Below are band gaps for 10 crystals that contain sulfur. These are calculated values, obtained with LDA in VASP. The geometries used here come from a prior PBEsol relaxation. The mean atomic mass needs no calculation. It is fixed by the formula.

| crystal | structure | mean atomic mass (u) | band gap (eV) |
|---|---|---|---|
| LiNbS2 | P-3m1 | 41.0 | 0.000 |
| CoCu2SnS4 | Fmm2 | 54.1 | 0.000 |
| TaSbS5 | I4mm | 66.1 | 0.000 |
| YInMoSiS8 | I-4m2 | 48.7 | 0.000 |
| Mn5S8 | C2/m | 40.9 | 0.000 |
| CaZrS3 | Pnma | 45.5 | 0.378 |
| CaHfS3 | Pnma | 62.9 | 0.414 |
| GaAgSeS | I2_12_12_1 | 72.2 | 0.463 |
| Zr2HfSnS2O6 | Fmm2 | 53.3 | 1.831 |
| Na2SO4 | Fddd | 20.3 | 4.876 |

We find no clear trend of the mean atomic mass with the band gap in this set.